# Calculated volume per atom and maximum atomic spin moment of crystals that contain manganese

This table covers 14 crystals that contain manganese. For each it gives volume per atom and maximum atomic spin moment, as calculated with PBEsol using the unnamed plane-wave code.

```
crystal              volume per atom (Å³)  max. spin moment of an atom (μB)
NbMnB4 (Pmmm)                       8.367                               1.9
YV3Mn3Ge6 (P6mm)                   14.487                               1.9
BaMn2Bi2 (I4/mmm)                  27.268                               3.7
MnAg6O4 (P6_3mc)                   14.634                               1.3
MnCoTeC (Pmn2_1)                   13.589                               2.0
MnAu (CsCl type)                   15.446                               3.8
MnFeP2 (Cm)                        10.966                               0.6
MnN (I4/mmm)                        8.500                               2.8
CaMnSbBr (Pmm2)                    27.416                               4.3
MnBe3 (Cu3Au type)                  8.375                               1.0
MnNi2Pd (Pmmm)                     11.886                               3.0
MnMoN2 (P-6m2)                      9.020                               2.0
TiMnCo4Sn2 (P4/nmm)                13.220                               3.3
MnCu2SnS4 (I-4)                    19.612                               4.0
```

At 4.3 μB, the maximum atomic spin moment of CaMnSbBr is the largest here. The maximum atomic spin moment of MnFeP2, 0.6 μB, is the smallest. Most pairs of crystals follow one pattern. The one with the larger maximum atomic spin moment also has the larger volume per atom. Compare MnN and MnAg6O4. The maximum atomic spin moment is larger for MnN (2.8 μB) than for MnAg6O4 (1.3 μB). The volume per atom is smaller for MnN (8.500 Å³) than for MnAg6O4 (14.634 Å³). NbMnB4 against MnFeP2 is a further exception. For NbMnB4 the maximum atomic spin moment is 1.9 μB, for MnFeP2 it is 0.6 μB, so NbMnB4 has the larger maximum atomic spin moment. The volume per atom of NbMnB4 is 8.367 Å³, which is smaller than 10.966 Å³. Not all of these crystals may be possible to make. The calculations do not show this. Some are known only on paper.